For 6 crystals that contain nickel, we calculated the net spin moments per atom with MS-B86bl, using VASP 6.6.1, and gathered the results in the table. These calculations start from structures that had already been relaxed with another method, r2SCAN. One property here is not a result of the calculations at all: the mean atomic mass follows from the formula alone. These calculations say nothing about whether each crystal can be made in practice. Some of them exist only on paper.

| crystal | structure | net moment per atom (μB) | mean atomic mass (u) |
|---|---|---|---|
| AlNiCu2Ag | Pm | 0.07 | 64.13 |
| Al2Ni2CuAg5 | Pm | 0.08 | 77.42 |
| NiBiO3 | R3m | 0.20 | 63.13 |
| Al2Ni2Cu3Ag3 | Pm | 0.08 | 68.56 |
| MnCo5Ni2 | I4/mmm | 1.69 | 58.37 |
| AlNiCu3 | Cm | 0.07 | 55.26 |

In this set, the net spin moment per atom does not follow the mean atomic mass in any obvious way. The 3 crystals that contain silver have a mean net spin moment per atom of 0.08 μB, compared with 0.65 μB for the rest.